The table below lists maximum gap near the Fermi level and maximum atomic spin moment for 7 point defects in crystals that contain caesium, calculated with PBE+D3(BJ) in VASP. The calculations used structures previously relaxed with PBEsol.

| crystal | crystal structure | defect | max. gap near the Fermi level (eV) | max. spin moment of an atom (μB) |
|---|---|---|---|---|
| Cs6BrCl5 | Cmmm | Cl vacancy (site 1 of 3), cell of 23 atoms | 3.71 | 0.01 |
| Cs2SiAsP | Ima2 | P-on-Si antisite, cell of 30 atoms | 0.57 | 0.09 |
| Cs2BrCl | P4/mmm | Te-doped, +1.2% biaxial strain in the (001) plane, cell of 32 atoms | 3.45 | 0.41 |
| CsCl | rock salt | H interstitial, cell of 33 atoms | 2.76 | 0.36 |
| CsHSO4 | P2_1/c | F-doped, cell of 28 atoms | 3.36 | 0.22 |
| Cs4IClF2 | P4/m | Te-doped, cell of 32 atoms | 2.76 | 0.42 |
| Cs2AlAgCl6 | Fm-3m | Cs vacancy, cell of 39 atoms | 2.21 | 0.11 |

Of all entries, Te-doped Cs4IClF2 shows the largest maximum atomic spin moment and the Cl vacancy in Cs6BrCl5 the smallest: 0.42 μB against 0.01 μB. In this table, maximum gap near the Fermi level and maximum atomic spin moment show no clear relation.